**Crystals that contain aluminium: minimum optical phonon frequency, estimated Vickers hardness and Debye temperature**

The table lists minimum optical phonon frequency, estimated Vickers hardness and Debye temperature for 10 crystals that contain aluminium, calculated with PBEsol in VASP 6.6.1.

| crystal | min. optical phonon at Γ (cm⁻¹) | estimated Vickers hardness (GPa) | elastic Debye temperature (K) |
|---|---|---|---|
| AlGaIn4As6 (P3m1) | 30 | 4.4 | 261.05 |
| AlGa2InAs4 (I-42m) | 65 | 5.6 | 311.79 |
| AlGa2InSb4 (Pm) | 40 | 4.1 | 242.21 |
| Al2SbAs (C222) | 67 | 5.0 | 322.74 |
| InAlN2 (Cm) | 93 | 11.9 | 536.60 |
| AlGaB2N4 (P-42m) | 273 | 27.2 | 1043.72 |
| AlIn5Sb3As3 (P3m1) | 24 | 3.5 | 220.87 |
| AlIn2As3 (P3m1) | 40 | 4.6 | 272.49 |
| Al4Sb3As (Cm) | 49 | 4.6 | 299.54 |
| Al2GaSb2P (P3m1) | 42 | 5.0 | 312.95 |

The estimated Vickers hardness and the Debye temperature largely follow each other: a higher estimated Vickers hardness usually comes with a higher Debye temperature. Against this tendency, AlGa2InAs4 has a higher estimated Vickers hardness than Al2SbAs (5.6 GPa against 5.0 GPa) and still a lower Debye temperature (311.79 K against 322.74 K). Averaged over the 6 crystals that contain arsenic, the estimated Vickers hardness is 4.6 GPa. For the rest it is 12.1 GPa.